**A table of mean nearest-neighbour distance and minimum direct gap for crystals of space group P-4m2**

The table below lists the mean nearest-neighbour distance and minimum direct gap of 13 crystals of space group P-4m2, all calculated with LAK in VASP.

```
crystal  mean nearest-neighbour distance (Å)  minimum direct gap (eV)
Ga2SbP                                 2.505                      0.5
ZnSiP2                                 2.310                      1.3
MgCdTe2                                2.844                      2.0
MgZnSe2                                2.522                      2.7
GeSnC2                                 2.077                      2.0
Si7Ge                                  2.375                      1.3
Zn2SeS                                 2.404                      2.4
ZrHfO4                                 2.065                      5.0
Ga2AsP                                 2.427                      1.7
Zn2SeO                                 2.207                      1.1
Al2AsP                                 2.416                      2.2
MgCdSe2                                2.616                      2.3
In2AsP                                 2.623                      0.8
```

For minimum direct gap, the extremes are ZrHfO4 (5.0 eV), with the largest value, and Ga2SbP (0.5 eV), with the smallest value. There is no obvious link between minimum direct gap and mean nearest-neighbour distance among these crystals. On average, the minimum direct gap is 1.3 eV for the 5 crystals that contain phosphorus, and 2.4 eV for the others.